### Calculated mean nearest-neighbour distance and density of crystals that contain zinc

The mean nearest-neighbour distance and density shown below were not measured but calculated, with SevenNet-0 in SevenNet, for 10 crystals that contain zinc. One column needs no calculation at all: the mean atomic mass comes straight from the formula of each crystal.

```
crystal,structure,mean nearest-neighbour distance (Å),density (g/cm³),mean atomic mass (u)
Zn3Pt10Sn3,Amm2,2.688,15.72,156
ZnAg2SnTe4,I-42m,2.742,5.70,114
ZnCdTe2,R-3m,2.943,6.80,108
Sc2ZnO4,spinel,2.077,4.24,31
MgZnSi2O6,I222,1.700,2.79,24
ZnPbSe2,R-3m,2.821,7.35,108
ZnBeS2,R-3m,2.395,3.99,35
ZnGeO3,R3c,1.919,6.19,37
Mg2Zn3O5,R-3m,2.144,5.41,32
ZnCdTeSe,Pm,2.607,5.38,96
```

Of all the crystals listed, Zn3Pt10Sn3 has the highest density (15.72 g/cm³) and MgZnSi2O6 the lowest (2.79 g/cm³). As a rule of thumb for this table, a higher density mostly comes with a higher mean atomic mass, even if not every pair of crystals follows it. We should not expect the rule to hold for every pair. For ZnCdTe2 and ZnAg2SnTe4, the density values are 6.80 g/cm³ and 5.70 g/cm³, so ZnCdTe2 has the higher one, but the mean atomic mass values are 108 u and 114 u, and the mean atomic mass of ZnCdTe2 is lower. The atoms of ZnAg2SnTe4 weigh more than those of ZnCdTe2, yet ZnAg2SnTe4 is less dense. The explanation lies in the space they occupy: each atom of ZnAg2SnTe4 has 33.141 Å³, while in ZnCdTe2 it has 26.440 Å³. Since density is mean atomic mass over volume per atom, the extra room outweighs the extra mass. The density of Mg2Zn3O5 (5.41 g/cm³) is almost equal to that of ZnCdTeSe (5.38 g/cm³), and yet their values of mean atomic mass are clearly apart: 32 u for Mg2Zn3O5 and 96 u for ZnCdTeSe.

A calculation of this kind does not reveal whether each crystal can be made in practice, and some of the crystals here exist only on paper.